### The basal-plane product of resistivity and mean free path, bulk modulus and elastic constant C11 of crystals of three elements, as calculated

Below are the basal-plane product of resistivity and mean free path, bulk modulus and elastic constant C11 of 8 crystals of three elements, all calculated with PBEsol in VASP 6.6.1.

```
crystal           basal-plane product of resistivity and mean free path (×10⁻¹⁶ Ω m²)  bulk modulus (GPa)  C11 (GPa)
InAg2Au (P4/mmm)                                                                8.754                 115      136.7
ZrNiSi4 (R-3m)                                                                 36.451                 141      222.0
CoCu2Ag (P-6m2)                                                                 7.942                 159      244.0
YCo2Si2 (I4/mmm)                                                               16.192                 159      269.2
YRu2Si2 (I4/mmm)                                                               15.697                 164      275.0
Ta2Al3Ni (R-3m)                                                                17.015                 181      339.4
NbVMo2 (P4/mmm)                                                                 6.221                 235      343.7
TiTaC2 (R-3m)                                                                   9.532                 302      591.6
```

Looking at bulk modulus, TiTaC2 comes out highest at 302 GPa and InAg2Au lowest at 115 GPa. There is a tendency for a higher bulk modulus to come with a higher elastic constant C11.